## Crystals that contain antimony: Fermi velocity and density of states near the Fermi level

The table lists the Fermi velocity and density of states near the Fermi level of 9 crystals that contain antimony, calculated with LDA in GPAW. These calculations use structures previously relaxed with r2SCAN. The calculations do not produce the mean atomic mass. The formula determines it.

```json
[
  {"crystal": "PtSb (zinc blende)", "mean Fermi velocity (×10⁵ m/s)": 7.861, "mean atomic mass (u)": 158.4, "DOS within 0.2 eV of the Fermi level (states/eV per atom)": 0.70},
  {"crystal": "InAuSb2 (P3m1)", "mean Fermi velocity (×10⁵ m/s)": 6.276, "mean atomic mass (u)": 138.8, "DOS within 0.2 eV of the Fermi level (states/eV per atom)": 0.55},
  {"crystal": "GaSb (P4/mmm)", "mean Fermi velocity (×10⁵ m/s)": 9.730, "mean atomic mass (u)": 95.7, "DOS within 0.2 eV of the Fermi level (states/eV per atom)": 0.54},
  {"crystal": "InBSb2 (C222)", "mean Fermi velocity (×10⁵ m/s)": 7.507, "mean atomic mass (u)": 92.3, "DOS within 0.2 eV of the Fermi level (states/eV per atom)": 0.48},
  {"crystal": "PtSb (rock salt)", "mean Fermi velocity (×10⁵ m/s)": 11.345, "mean atomic mass (u)": 158.4, "DOS within 0.2 eV of the Fermi level (states/eV per atom)": 0.48},
  {"crystal": "In2SbN (P-4m2)", "mean Fermi velocity (×10⁵ m/s)": 4.563, "mean atomic mass (u)": 91.4, "DOS within 0.2 eV of the Fermi level (states/eV per atom)": 0.42},
  {"crystal": "GaInSb2 (C222)", "mean Fermi velocity (×10⁵ m/s)": 10.515, "mean atomic mass (u)": 107.0, "DOS within 0.2 eV of the Fermi level (states/eV per atom)": 0.40},
  {"crystal": "InAlSb2 (C222)", "mean Fermi velocity (×10⁵ m/s)": 9.917, "mean atomic mass (u)": 96.3, "DOS within 0.2 eV of the Fermi level (states/eV per atom)": 0.38},
  {"crystal": "MnAlSbS (R3m)", "mean Fermi velocity (×10⁵ m/s)": 1.461, "mean atomic mass (u)": 58.9, "DOS within 0.2 eV of the Fermi level (states/eV per atom)": 0.22}
]
```

The mean atomic mass and the Fermi velocity mostly increase together across the table. InAuSb2 and GaSb go the other way. InAuSb2 has the higher mean atomic mass, 138.8 u against 95.7 u, and still its Fermi velocity is lower, 6.276 ×10⁵ m/s against 9.730 ×10⁵ m/s. At 11.345 ×10⁵ m/s, the Fermi velocity of PtSb (rock salt) is the highest in the set. MnAlSbS has the lowest, 1.461 ×10⁵ m/s.